# Band gaps across crystals that contain scandium

The table below collects the band gaps for 10 crystals that contain scandium, computed with LAK in VASP. Just so it's clear where the structures come from, they had been relaxed with PBE beforehand, not with the method used for these values. Unlike the other columns, the mean atomic mass follows from the formula alone.

| crystal | structure | band gap (eV) | mean atomic mass (u) |
|---|---|---|---|
| ScTiN2 | P4mm | 0.0 | 30 |
| Sc3Al2N5 | I4/mmm | 0.7 | 26 |
| ScBiO3 | R3c | 3.7 | 60 |
| Sc4AlInFe2 | Pmmm | 0.0 | 54 |
| Y2Sc4InN7 | R3m | 0.9 | 41 |
| Sc2GaInN4 | I4/mmm | 1.1 | 41 |
| YSc2AlN4 | C2/m | 1.0 | 33 |
| ScGa2In3N6 | P3m1 | 1.1 | 51 |
| ScTiBi2O6 | R3 | 0.0 | 61 |
| LuScP2 | P4/mmm | 0.0 | 70 |

As for band gap and mean atomic mass, I can't see a clear link between them in these numbers.